Mean nearest-neighbour distance and Poisson's ratio across a set of crystals of four elements

In GPAW, with PBEsol, the mean nearest-neighbour distance and Poisson's ratio were calculated for 8 crystals of four elements, and the table reports the results.

| crystal | structure | mean nearest-neighbour distance (Å) | Poisson's ratio |
|---|---|---|---|
| K2InAgCl6 | Fm-3m | 2.7444 | 0.374 |
| AlCd2CuTe4 | I-42m | 2.6362 | 0.331 |
| Sn4TeSeS6 | R3m | 2.6140 | 0.251 |
| ZnHgTeSe | P3m1 | 2.5427 | 0.341 |
| Li3NbTeS3 | R3m | 2.3808 | 0.279 |
| HfMo2SiC4 | P3m1 | 2.0005 | 0.383 |
| Zr2GeSnO8 | Cmm2 | 1.9834 | 0.296 |
| BaCdC2O6 | R-3m | 1.5527 | 0.359 |

The Poisson's ratio ranges from 0.251 for Sn4TeSeS6 to 0.383 for HfMo2SiC4. Across this set, the mean nearest-neighbour distance does not follow the Poisson's ratio in any clear way.